**Mean nearest-neighbour distance and surface energy for a set of films with (110) faces**

Calculations with PET-OMAD-S in UPET gave the mean nearest-neighbour distance and surface energy of 8 films with (110) faces, which are collected in this table.

```
crystal       crystal structure    film  mean nearest-neighbour distance (Å)  surface energy (J/m²)
PtRh(110)                P4/mmm   9.6 Å                               2.6652                  2.394
ZrN(110)              rock salt   9.8 Å                               2.1979                  2.827
NaLaS2(110)            I4_1/amd   8.1 Å                               2.7440                  0.646
ScN(110)              rock salt   6.4 Å                               2.0657                  2.724
Ti2AlGa(110)               Pmmm  11.6 Å                               2.7341                  1.745
VMn(110)              CsCl type   9.9 Å                               2.4067                  3.131
Sn(110)                I4_1/amd   8.4 Å                               2.9737                  0.620
MgHgS2(110)              P4/mmm  10.9 Å                               2.6074                  0.306
```

- The highest surface energy in the table, 3.131 J/m², was found for VMn(110). The lowest, 0.306 J/m², was found for MgHgS2(110).
- Where the mean nearest-neighbour distance was larger, the surface energy was usually lower.
- The tendency did not hold for NaLaS2(110) and MgHgS2(110). NaLaS2(110) had a mean nearest-neighbour distance of 2.7440 Å and a surface energy of 0.646 J/m², while MgHgS2(110) had 2.6074 Å and 0.306 J/m², so the larger mean nearest-neighbour distance came with the higher surface energy.